Calculated maximum zone-centre phonon frequency without LO shift and minimum optical phonon frequency for crystals that contain carbon

For 10 crystals that contain carbon, I calculated maximum zone-centre phonon frequency without LO shift and minimum optical phonon frequency with r2SCAN in the unnamed code, and the table collects them. The column for mean atomic mass doesn't depend on the calculations at all, only on the formula.

```json
[
  {"crystal": "CaC2 (I4/mmm)", "max. phonon at Γ, no LO shift (cm⁻¹)": 1912, "mean atomic mass (u)": 21.37, "min. optical phonon at Γ (cm⁻¹)": 232.28},
  {"crystal": "ZrSi7C8 (P3m1)", "max. phonon at Γ, no LO shift (cm⁻¹)": 932, "mean atomic mass (u)": 23.99, "min. optical phonon at Γ (cm⁻¹)": -32.06},
  {"crystal": "SiGe2C (Pmm2)", "max. phonon at Γ, no LO shift (cm⁻¹)": 752, "mean atomic mass (u)": 46.34, "min. optical phonon at Γ (cm⁻¹)": 142.54},
  {"crystal": "W2C (Pbcn)", "max. phonon at Γ, no LO shift (cm⁻¹)": 736, "mean atomic mass (u)": 126.56, "min. optical phonon at Γ (cm⁻¹)": 98.08},
  {"crystal": "Si3Ge2PbC2 (P3m1)", "max. phonon at Γ, no LO shift (cm⁻¹)": 736, "mean atomic mass (u)": 57.59, "min. optical phonon at Γ (cm⁻¹)": 55.57},
  {"crystal": "TaSiC2 (P-4m2)", "max. phonon at Γ, no LO shift (cm⁻¹)": 726, "mean atomic mass (u)": 58.26, "min. optical phonon at Γ (cm⁻¹)": 200.17},
  {"crystal": "Si7C (Pmm2)", "max. phonon at Γ, no LO shift (cm⁻¹)": 701, "mean atomic mass (u)": 26.08, "min. optical phonon at Γ (cm⁻¹)": 114.22},
  {"crystal": "TiWC (P3m1)", "max. phonon at Γ, no LO shift (cm⁻¹)": 677, "mean atomic mass (u)": 81.24, "min. optical phonon at Γ (cm⁻¹)": 179.54},
  {"crystal": "Mo2C (CdI2 type)", "max. phonon at Γ, no LO shift (cm⁻¹)": 599, "mean atomic mass (u)": 67.97, "min. optical phonon at Γ (cm⁻¹)": 192.60},
  {"crystal": "Zr2MoC (P6_3/mmc)", "max. phonon at Γ, no LO shift (cm⁻¹)": 516, "mean atomic mass (u)": 72.60, "min. optical phonon at Γ (cm⁻¹)": -73.01}
]
```

Crystals with a higher maximum zone-centre phonon frequency without LO shift mostly have a lower mean atomic mass, though not in every case. An exception shows up with W2C, whose maximum zone-centre phonon frequency without LO shift of 736 cm⁻¹ is higher than that of Mo2C (599 cm⁻¹). Its mean atomic mass, 126.56 u, is nonetheless higher than the 67.97 u of Mo2C. CaC2 has the highest maximum zone-centre phonon frequency without LO shift here (1912 cm⁻¹), and Zr2MoC the lowest (516 cm⁻¹). Similar maximum zone-centre phonon frequency without LO shift doesn't guarantee similar mean atomic mass. For W2C and TaSiC2, the maximum zone-centre phonon frequency without LO shift is 736 cm⁻¹ and 726 cm⁻¹, while the mean atomic mass is 126.56 u and 58.26 u. In the table above, any negative phonon frequency should be read as an imaginary one. That tells you the structure is not stable as it stands.